## Summary of mean nearest-neighbour distance and band gap in crystals that contain oxygen

The table lists the mean nearest-neighbour distance and band gap of 16 crystals that contain oxygen, calculated with PBE in VASP.

```
crystal     structure  mean nearest-neighbour distance (Å)  band gap (eV)
Zn5CoO6            Cm                                 2.00           0.00
TaSbO5           P2/m                                 1.95           0.45
MgAl2PbO6      P4/mmm                                 2.02           0.00
HfSnO4          P-3m1                                 1.94           2.14
Ba2SrIrO6       Fm-3m                                 2.22           0.00
LaAl2FeO6      P4/mmm                                 2.00           0.00
Ag3Bi2SbO6      P-3m1                                 2.45           0.00
Mg2ZrSiO6          R3                                 1.89           4.65
ZrO2         P4_2/nmc                                 2.08           4.02
WGeO4            Pnna                                 1.88           1.43
KYMn2O6         P-6m2                                 2.06           0.00
NaLiTa2O6        Pmm2                                 2.01           2.22
Li2MnCo3O8        R3m                                 1.86           0.00
Ba2GeO4        I4/mmm                                 2.18           2.14
SrCaZrHfO6        I-4                                 2.18           3.95
Zn2CdSnO4        P3m1                                 2.07           0.00
```

Comparing mean nearest-neighbour distance with band gap across the table reveals no clear pattern.